Net spin moments per atom of crystals that contain titanium from calculation

Calculations with PBE in CP2K 2026.2 provided the net spin moments per atom of the 13 crystals that contain titanium listed here. Mean atomic masses are obtained from the chemical formula, not from the calculations.

```json
[
  {"crystal": "TiTe", "structure": "rock salt", "net moment per atom (μB)": 0.731, "mean atomic mass (u)": 87.7},
  {"crystal": "TiCo4W", "structure": "F-43m", "net moment per atom (μB)": 0.340, "mean atomic mass (u)": 77.9},
  {"crystal": "KHf2TiO6", "structure": "C2/m", "net moment per atom (μB)": 0.100, "mean atomic mass (u)": 54.0},
  {"crystal": "YTiTa2O8", "structure": "C2", "net moment per atom (μB)": 0.083, "mean atomic mass (u)": 52.2},
  {"crystal": "TiNbCoSi2", "structure": "I-4m2", "net moment per atom (μB)": 0.302, "mean atomic mass (u)": 51.2},
  {"crystal": "HfTi2VS8", "structure": "P2", "net moment per atom (μB)": 0.083, "mean atomic mass (u)": 48.5},
  {"crystal": "HfTi2VS8", "structure": "Pmmm", "net moment per atom (μB)": 0.080, "mean atomic mass (u)": 48.5},
  {"crystal": "TiMnP2", "structure": "P-3m1", "net moment per atom (μB)": 0.705, "mean atomic mass (u)": 41.2},
  {"crystal": "KTiS2", "structure": "R-3m", "net moment per atom (μB)": 0.244, "mean atomic mass (u)": 37.8},
  {"crystal": "TiAl", "structure": "WC type", "net moment per atom (μB)": 0.000, "mean atomic mass (u)": 37.4},
  {"crystal": "LaSc2TiO6", "structure": "I-42m", "net moment per atom (μB)": 0.100, "mean atomic mass (u)": 37.3},
  {"crystal": "TiCoO3", "structure": "R-3", "net moment per atom (μB)": 0.600, "mean atomic mass (u)": 31.0},
  {"crystal": "Li2Ti", "structure": "P6_3/mmc", "net moment per atom (μB)": 0.765, "mean atomic mass (u)": 20.6}
]
```

No clear link between the net spin moment per atom and the mean atomic mass is apparent in these data.

The calculations leave open whether all of these crystals can be made. Some of them have only been proposed on paper.